**Point defects in crystals that contain hafnium: change in volume per atom and distance to the site's neighbours**

For 12 point defects in crystals that contain hafnium I have computed the change in volume per atom and distance to the site's neighbours with CHGNet 0.3.0, using the chgnet package. The results are collected in the table below.

| crystal | crystal structure | defect | change in volume (%) | mean distance to neighbours (Å) |
|---|---|---|---|---|
| Hf2InC | P6_3/mmc | 12.5% Sn, +1.5% biaxial strain in the (0001) plane | -0.2 | 3.239 |
| HfV2 | cubic Laves | Sc-doped, cell of 24 atoms | 0.0 | 3.074 |
| Hf2Cu | I4/mmm | 25% Zr, −0.8% biaxial strain in the (001) plane | 1.1 | 3.044 |
| HfPdSi | Pnma | 12.5% As | 0.7 | 2.711 |
| Hf3CN2 | P6_322 | 25% Se | 10.7 | 2.559 |
| ZrHf2TiO8 | Pm | 6.25% N | 0.5 | 2.433 |
| HfMnO3 | R3c | Sb-doped, cell of 40 atoms | 2.1 | 2.385 |
| Hf2TiC3 | P-3m1 | Mn-doped, cell of 24 atoms | -1.5 | 2.147 |
| Hf2CN4 | P-3m1 | Zr-doped, cell of 28 atoms | 0.5 | 2.144 |
| ZrHfO4 | I4_1/a | 6.25% N | 0.0 | 2.132 |
| Hf2GeO6 | C222 | 16.7% N | 1.8 | 2.013 |
| Zr3HfO8 | Pmm2 | Ti-doped, cell of 24 atoms | -0.8 | 1.889 |

I can see no clear relation between change in volume per atom and distance to the site's neighbours in this table. The largest distance to the site's neighbours in the table belongs to Hf2InC with 12.5% Sn and the smallest to Ti-doped Zr3HfO8. If I take only the 5 crystals that contain oxygen, the mean distance to the site's neighbours comes to 2.170 Å. The remaining crystals give a mean of 2.703 Å.